# Shear modulus and formation energy of crystals of space group C2/m

For 13 crystals of space group C2/m, the table gives the shear modulus and formation energy. These values come from calculations with PET-MAD-S 1.6, carried out in UPET.

| crystal | shear modulus (GPa) | formation energy (eV/atom) |
|---|---|---|
| Nb2W3 | 81.73 | −0.041 |
| Zr2NbV2Re | 56.81 | −0.192 |
| RuWSi4 | 91.11 | −0.220 |
| Li3Al2Bi2 | 15.81 | −0.242 |
| NbVGa6 | 75.97 | −0.276 |
| NbV2Si6 | 139.40 | −0.386 |
| HfNbAl6 | 98.04 | −0.442 |
| Pb12TeSeS10 | 25.84 | −0.676 |
| Pb2SeS | 24.74 | −0.692 |
| CaMg2AsN | 41.72 | −0.925 |
| Zr4W3N7 | 55.11 | −1.041 |
| Rb2CaHfSe4 | 26.72 | −1.748 |
| Ti4CN3 | 164.13 | −1.792 |

No crystal in the table exceeds Nb2W3 in formation energy, which reaches −0.041 eV/atom there, and none falls below Ti4CN3, at −1.792 eV/atom. In this set, the shear modulus does not follow the formation energy in any recognisable way. Grouping by whether they contain nitrogen, we find a mean formation energy of −1.253 eV/atom for the 3 that do and −0.491 eV/atom for those that do not.